## Tabulated maximum atomic spin moment and mean nearest-neighbour distance for crystals that contain molybdenum

The maximum atomic spin moment and mean nearest-neighbour distance of 6 crystals that contain molybdenum were calculated with r2SCAN+rVV10 by means of VASP. The values are reported in the table below.

| crystal | max. spin moment of an atom (μB) | mean nearest-neighbour distance (Å) |
|---|---|---|
| VMoP2F2 (P-6m2) | 0.5 | 2.342 |
| ReMoS4 (P-6m2) | 0.8 | 2.398 |
| VMoP2I2 (P-6m2) | 1.6 | 2.541 |
| Sr2NiMoO6 (Fm-3m) | 1.7 | 2.091 |
| Ba2NiMoO6 (Fm-3m) | 1.7 | 2.124 |
| Mn3MoO6 (R-3) | 4.4 | 1.965 |

The mean nearest-neighbour distance ranges from 1.965 Å for Mn3MoO6 to 2.541 Å for VMoP2I2. As a rule, though not without exceptions, the crystals with the larger mean nearest-neighbour distances are those with the smaller maximum atomic spin moments. The tendency does not hold for VMoP2I2 and VMoP2F2. Here VMoP2I2 has the larger mean nearest-neighbour distance (2.541 Å, against 2.342 Å for VMoP2F2), but its maximum atomic spin moment, 1.6 μB, is larger than the 0.5 μB found for VMoP2F2.

Some of these crystals exist only on paper, and calculations of this kind do not show which of them can be made.